Table of maximum gap near the Fermi level and substitution energy for point defects in crystals that contain nitrogen

Below are maximum gap near the Fermi level and substitution energy of 12 point defects in crystals that contain nitrogen. All values were calculated with PBEsol using SIESTA.

```
crystal,crystal structure,defect,max. gap near the Fermi level (eV),substitution energy (eV)
Sc2InN3,Immm,"O-doped, +2.4% biaxial strain in the (001) plane, cell of 30 atoms",1.20,-2.00
NaNO2,Imm2,"Zr-doped, cell of 32 atoms",1.44,-1.56
YSc2InN4,I-4m2,"Ge-doped, −0.75% biaxial strain in the (001) plane, cell of 40 atoms",0.52,0.92
ScAlGa2N4,P-42m,"Si-doped, cell of 32 atoms",2.54,1.53
LaN3O6,R3m,"Sr-doped, cell of 50 atoms",2.09,2.37
YGaN2,P-4m2,"Ca-doped, cell of 32 atoms",0.54,2.41
Hf2SN2,P6_3/mmc,"P-doped, cell of 30 atoms",0.69,2.69
ScAl2InN4,R3m,"Hg-doped, cell of 32 atoms",1.43,2.69
Sc3In2N5,C2/m,"Ca-doped, cell of 30 atoms",1.48,2.85
AlGaIn2N4,P3m1,"Sn-doped, cell of 32 atoms",0.38,3.38
AlBN2,P3m1,"Fe-doped, −1.6% biaxial strain in the (0001) plane, cell of 36 atoms",1.53,3.72
BN,wurtzite,"S-doped, cell of 36 atoms",4.05,8.59
```

The maximum gap near the Fermi level and the substitution energy do not follow each other in any clear way here. These are neutral defects, and their energies use the pure elements as the source and sink of atoms.